Here we turn to 8 films with (110) faces. Their ionisation energy, minimum direct gap and electron affinity, as calculated with RPBE in Quantum ESPRESSO, are listed in the table that follows. Before these calculations were made, the crystal structures had been relaxed with a different method, PBEsol.

| crystal | crystal structure | film | ionisation energy (eV) | minimum direct gap (eV) | electron affinity (eV) |
|---|---|---|---|---|---|
| CsF(110) | rock salt | 12.8 Å | 4.997 | 4.1 | 0.860 |
| ZrHfO4(110) | I4_1/a | 5.4 Å | 5.013 | 2.9 | 2.114 |
| YVO4(110) | I4_1/amd | 10.1 Å | 7.415 | 2.8 | 4.600 |
| C(110) | diamond | 5.0 Å, H-capped | 3.438 | 2.2 | 1.193 |
| NaBS2(110) | P2_1/c | 8.5 Å | 4.998 | 2.1 | 2.914 |
| TiO2(110) | I4_1/amd | 4.0 Å | 5.866 | 1.9 | 3.929 |
| CdTe(110) | zinc blende | 20.6 Å | 5.133 | 1.2 | 3.920 |
| CdSe(110) | zinc blende | 17.2 Å | 5.563 | 1.2 | 4.394 |

We can see a general tendency here: where the electron affinity is larger, the ionisation energy is mostly higher as well. C(110) is one case that doesn't fit. Its electron affinity of 1.193 eV is larger than the 0.860 eV of CsF(110). Its ionisation energy of 3.438 eV is lower than the 4.997 eV of CsF(110). In the table, YVO4(110) has the highest ionisation energy and C(110) the lowest, with values of 7.415 eV and 3.438 eV respectively. The 3 crystals that contain oxygen have a mean ionisation energy of 6.098 eV, while the remaining ones average 4.826 eV.